Crystals that contain silicon: mean nearest-neighbour distance and density of states near the Fermi level

All mean nearest-neighbour distance and density of states near the Fermi level values in the following table come from PBE calculations in Quantum ESPRESSO 7.5. The table covers 12 crystals that contain silicon.

```
crystal,structure,mean nearest-neighbour distance (Å),DOS within 0.2 eV of the Fermi level (states/eV per atom)
ZrTiSi2,Pmmm,2.713,0.52
SrHg2Si2,Imm2,2.712,0.31
Ti3NbSi2Ge2,Pmmm,2.612,0.63
HfPtSi2,Pmn2_1,2.597,0.30
CaZrSi2Ge2,Imm2,2.592,0.44
Ti2NbSi6,C222,2.573,0.31
TiSi,I-4m2,2.515,0.41
Hf2CoNi2Si4,Imm2,2.404,0.68
HfNi2Si2,I4/mmm,2.392,0.52
MgCu2SiSe4,P-3m1,2.344,0.47
CoRuSi2,P4mm,2.335,0.62
Nb4SiCN2,C2/m,2.201,0.38
```

Mean nearest-neighbour distance does not follow density of states near the Fermi level here in any way I can make out. The largest mean nearest-neighbour distance in the table belongs to ZrTiSi2 (2.713 Å), the smallest to Nb4SiCN2 (2.201 Å).